Computed density and elastic constant C13 of crystals of space group P4/m

For 10 crystals of space group P4/m, the density and elastic constant C13 given below were computed with UPET at the PET-OMat-S level. The mean atomic mass is not a computed quantity but follows directly from the chemical formula.

| crystal | density (g/cm³) | C13 (GPa) | mean atomic mass (u) |
|---|---|---|---|
| Cs2CdSnI6 | 4.52 | 17.6 | 126 |
| Li2TaSbO6 | 5.94 | 50.8 | 41 |
| Li2TaAsO6 | 5.78 | 59.2 | 37 |
| Li2TaPO6 | 5.51 | 72.4 | 32 |
| MgHf11Si8 | 10.18 | 92.7 | 111 |
| Ta2Ga3 | 11.49 | 94.0 | 114 |
| HfTi5Ga4 | 6.81 | 96.8 | 70 |
| Ta2Al3 | 8.92 | 99.9 | 89 |
| GaNi5Hg4 | 12.85 | 106.8 | 117 |
| Al5PtRh4 | 8.95 | 164.7 | 74 |

The elastic constant C13 ranges from 17.6 GPa for Cs2CdSnI6 to 164.7 GPa for Al5PtRh4. A higher density is, for the most part, accompanied by a higher elastic constant C13. A counterexample is given by Li2TaSbO6 and Li2TaPO6. With a density of 5.94 g/cm³, Li2TaSbO6 exceeds Li2TaPO6 (5.51 g/cm³) in this respect, but its elastic constant C13, 50.8 GPa, is lower than the 72.4 GPa found for Li2TaPO6. The density of Ta2Al3 (8.92 g/cm³) is close to that of Al5PtRh4 (8.95 g/cm³), whereas their elastic constant C13 values, 99.9 GPa and 164.7 GPa, are distinctly different. In the series Li2TaPO6 72.4 GPa, Li2TaAsO6 59.2 GPa, Li2TaSbO6 50.8 GPa, where a single element is replaced by the next member of its group, the elastic constant C13 decreases at every step. Crystals that contain lithium, 3 in number, show a mean elastic constant C13 of 60.8 GPa, whereas the others show a mean of 96.1 GPa. These results do not show that every crystal considered can be synthesised. Several of the structures are hypothetical.